Data on films with (010) faces that contain silicon: surface energy and work function

This table gives surface energy and work function for 14 films with (010) faces that contain silicon. They were computed in Quantum ESPRESSO at the PBE level.

```
crystal          crystal structure    film  surface energy (J/m²)  work function (eV)
ZrSi(010)                     Pnma   9.5 Å                  1.787                3.50
TiSi(010)                     Cmmm  14.6 Å                  1.157                3.56
Sr2ZnPdSi6(010)                 Cm   8.8 Å                  0.699                3.60
WSiGe(010)                    Cmcm   4.0 Å                  1.522                4.34
Ta2WMoSi8(010)                Cmm2   4.0 Å                  2.136                4.46
TiNbSi4(010)                  Amm2   5.3 Å                  1.933                4.53
W3Si4Ge2(010)                 C2/m   4.6 Å                  1.950                4.55
Ni2SiGe(010)                P2_1/m   6.8 Å                  1.578                4.61
VCoSi(010)                    Pnma   3.6 Å                  2.491                4.62
CoIrSi2(010)                Pmc2_1  18.6 Å                  2.678                4.68
NiSi(010)                     Pmmn  11.4 Å                  1.606                4.89
Si2GeC5(010)                    Cm   7.5 Å                  2.291                4.98
CoAgSi2(010)                Pmn2_1  13.0 Å                  0.980                5.03
PtSi(010)                     Pnma   3.6 Å                  1.082                5.07
```

Sorting the crystals by work function reveals no clear pattern in the surface energy.